**Computed mean nearest-neighbour distance and formation energy of crystals that contain silicon**

The values below were calculated, not measured. They cover mean nearest-neighbour distance and formation energy for 18 crystals that contain silicon and were obtained with PBE in VASP. The mean atomic mass needed no calculation beyond the formula.

```
crystal	mean atomic mass (u)	mean nearest-neighbour distance (Å)	formation energy (eV/atom)
MgZrIr6Si4 (P6/mmm)	115.1	2.54	-0.59
VMoSi2Ge2 (F222)	58.1	2.53	-0.23
Si3Ge3P8 (Pm)	39.3	2.28	0.12
SiGeSn2 (P2/c)	84.5	2.60	0.17
Ni2SiGe (P2_1/c)	54.5	2.32	-0.40
FePtSi4 (R-3m)	60.5	2.33	-0.40
Si6Ge4SnC (Cm)	49.1	2.28	0.21
HfCo2Si2 (I4/mmm)	70.5	2.37	-0.76
Mg2SiSnO6 (Cm)	29.1	1.88	-2.24
Ni3PdSi4 (Pmc2_1)	49.4	2.32	-0.49
Ti3Pd3Si2Ge (P-62m)	65.7	2.53	-0.76
Ru6MoSi6 (P6/mmm)	67.0	2.43	-0.25
Ni3PtSiGe3 (Pm)	77.1	2.38	-0.39
SiCO4 (P-3m1)	17.3	1.46	-1.40
LaTaSiGeO8 (I-4m2)	45.7	1.81	-2.54
CoPtIr2Si4 (Pm)	93.8	2.37	-0.66
Ni2Ru3Si10 (Immm)	46.8	2.37	-0.33
SiSnSe4 (P2)	77.1	2.39	-0.28
```

In mean nearest-neighbour distance, the table spanned 1.46 Å (SiCO4) to 2.60 Å (SiGeSn2). In most pairs of crystals, the one with the larger mean nearest-neighbour distance also had the higher mean atomic mass.

The comparison of VMoSi2Ge2 with CoPtIr2Si4 ran the other way. With 2.53 Å against 2.37 Å, VMoSi2Ge2 had the larger mean nearest-neighbour distance, yet its mean atomic mass of 58.1 u was lower than the 93.8 u of CoPtIr2Si4. Ti3Pd3Si2Ge and Ni3PtSiGe3 were a further exception: Ti3Pd3Si2Ge had the larger mean nearest-neighbour distance (2.53 Å against 2.38 Å), yet its mean atomic mass was lower than that of Ni3PtSiGe3 (65.7 u against 77.1 u). MgZrIr6Si4 and Ti3Pd3Si2Ge had nearly the same mean nearest-neighbour distance (2.54 Å and 2.53 Å) but clearly different mean atomic mass: 115.1 u against 65.7 u.